Results for crystals of space group P4mm that contain oxygen: density, band gap and lattice parameter a

The following table lists 11 crystals of space group P4mm that contain oxygen together with their density, band gap and lattice parameter a, values that were obtained from vdW-DF-cx calculations carried out in SIESTA 5.4.2. The mean atomic mass requires no calculation, since it is fixed by the chemical formula alone.

```
crystal      mean atomic mass (u)  density (g/cm³)  band gap (eV)  a (Å)
HfPbO3                       86.7            10.15           2.30   4.12
BaTiO3                       46.6             6.03           1.79   3.98
LiNbO3                       29.6             3.93           1.73   3.91
KNbO3                        36.0             4.63           1.42   3.99
GePbO2                       78.0             7.94           0.89   3.81
ZnSn3O4                      60.7             5.94           0.84   3.89
SnPbO3                       74.8             8.73           0.70   4.11
CuSn3O4                      60.5             6.14           0.00   3.87
BaCaNb2O6                    45.9             5.74           0.00   5.73
Zn2Cd3Sn3O8                  59.5             6.46           0.00   4.02
CuSnO2                       53.6             6.22           0.00   3.89
```

In this table, the band gap and the lattice parameter a do not appear to be related in any clear way.